Computed electron affinity, minimum direct gap and ionisation energy of selected sheets that contain tellurium

For 12 sheets that contain tellurium, the electron affinity, minimum direct gap and ionisation energy were calculated with HSE06@PBE using GPAW 26.7.0, and the results are given below. The crystal structures had been relaxed with PBE+D3(BJ) before these calculations.

| crystal | form | electron affinity (eV) | minimum direct gap (eV) | ionisation energy (eV) |
|---|---|---|---|---|
| CdMoTeO6 | 2 layers | 4.44 | 4.7 | 8.946 |
| GaTeCl | 2 layers | 4.04 | 3.1 | 6.979 |
| Bi2TeSe2 | single layer | 4.49 | 1.9 | 6.198 |
| Bi4TeSe5 | single layer | 4.75 | 1.9 | 6.163 |
| CaAsTe3 | single layer | 4.48 | 1.4 | 5.894 |
| Ga2In2TeS3 | 2 layers | 4.07 | 1.7 | 5.817 |
| BiSb3Te2Se4 | single layer | 4.43 | 1.6 | 5.788 |
| In2Sb2Te3Se3 | single layer | 4.74 | 1.3 | 5.666 |
| InTe | turned 180°, Te over In | 3.85 | 1.7 | 5.313 |
| In2Te5 | 2 layers | 3.87 | 1.5 | 5.276 |
| Bi2Te3 | 2 layers | 4.21 | 0.9 | 5.056 |
| BiSb3Te4Se2 | 2 layers | 4.24 | 0.7 | 4.881 |

As a tendency, the minimum direct gap increases with the ionisation energy, so crystals with a higher ionisation energy mostly show a larger minimum direct gap. Compared with InTe, CaAsTe3 has a higher ionisation energy (5.894 eV against 5.313 eV) but a smaller minimum direct gap (1.4 eV against 1.7 eV), which runs against the trend. The tendency also fails for In2Sb2Te3Se3 and In2Te5. Although In2Sb2Te3Se3 has the higher ionisation energy, 5.666 eV against 5.276 eV for In2Te5, its minimum direct gap of 1.3 eV is smaller than that of In2Te5, which is 1.5 eV. Among these crystals, the minimum direct gap is largest for CdMoTeO6 (4.7 eV) and smallest for BiSb3Te4Se2 (0.7 eV).